## On the estimated Vickers hardness, longitudinal speed of sound and elastic constant C33 of crystals of space group I-4m2 that contain germanium

The table lists the estimated Vickers hardness, longitudinal speed of sound and elastic constant C33 of 9 crystals of space group I-4m2 that contain germanium, calculated with PBEsol in VASP.

| crystal | estimated Vickers hardness (GPa) | longitudinal speed of sound (km/s) | C33 (GPa) |
|---|---|---|---|
| Si5Ge | 9.1 | 7.68 | 150 |
| Si2Ge | 8.9 | 6.93 | 144 |
| SiGe | 8.5 | 6.32 | 136 |
| Ge5C | 8.2 | 5.37 | 149 |
| SiGe5 | 7.8 | 5.39 | 122 |
| Si4GeSn | 7.6 | 6.23 | 128 |
| Si2Ge3Sn | 7.0 | 5.34 | 115 |
| Si3Ge5Sn2 | 6.5 | 5.14 | 112 |
| Ge5Sn | 5.8 | 4.57 | 100 |

No crystal here exceeds Si5Ge in estimated Vickers hardness, and none falls below Ge5Sn. On the whole, a higher estimated Vickers hardness goes with a higher elastic constant C33. The tendency does not hold for Si2Ge and Ge5C. Although Si2Ge has a higher estimated Vickers hardness (8.9 GPa, compared with 8.2 GPa), its elastic constant C33 is lower: 144 GPa against 149 GPa. A mean estimated Vickers hardness of 6.7 GPa is found for the 4 crystals that contain tin, compared with 8.5 GPa for the rest.